This section looks at 10 crystals that contain sulfur. For each of them, the effective electron mass and volume per atom were calculated with PBEsol, using VASP.

```json
[
  {"crystal": "K2ZnS2O6 (R-3m)", "electron mass (mₑ)": 0.53, "volume per atom (Å³)": 13.55},
  {"crystal": "Si2SnS3O3 (P1)", "electron mass (mₑ)": 0.46, "volume per atom (Å³)": 18.83},
  {"crystal": "Zn4Te2SeS (Amm2)", "electron mass (mₑ)": 0.10, "volume per atom (Å³)": 24.26},
  {"crystal": "CaZnSO (Pmm2)", "electron mass (mₑ)": 0.34, "volume per atom (Å³)": 16.89},
  {"crystal": "Pb6Te2SeS3 (P3m1)", "electron mass (mₑ)": 0.25, "volume per atom (Å³)": 35.48},
  {"crystal": "Na2SrGeS4 (I-42m)", "electron mass (mₑ)": 0.51, "volume per atom (Å³)": 23.60},
  {"crystal": "NaS (P-62m)", "electron mass (mₑ)": 0.35, "volume per atom (Å³)": 22.02},
  {"crystal": "Mg6Te2Se3S (P3m1)", "electron mass (mₑ)": 0.21, "volume per atom (Å³)": 27.72},
  {"crystal": "Sc2GaInS6 (R3)", "electron mass (mₑ)": 0.54, "volume per atom (Å³)": 20.32},
  {"crystal": "FeSeS (P2_12_12)", "electron mass (mₑ)": 1.39, "volume per atom (Å³)": 14.51}
]
```

The volume per atom ranges from 13.55 Å³ for K2ZnS2O6 up to 35.48 Å³ for Pb6Te2SeS3. The effective electron mass and the volume per atom tend to move in opposite directions, so a larger effective electron mass usually comes with a smaller volume per atom. Na2SrGeS4 departs from this tendency: its effective electron mass is larger than that of CaZnSO (0.51 mₑ against 0.34 mₑ), yet its volume per atom is larger (23.60 Å³ against 16.89 Å³). Likewise, Pb6Te2SeS3 does not follow the pattern when it is compared with Zn4Te2SeS. With 0.25 mₑ for Pb6Te2SeS3 and 0.10 mₑ for Zn4Te2SeS, Pb6Te2SeS3 has the larger effective electron mass, but its volume per atom is larger (35.48 Å³ against 24.26 Å³). For the crystals that contain tellurium, 3 in total, the mean volume per atom is 29.15 Å³. For the rest it is 18.53 Å³.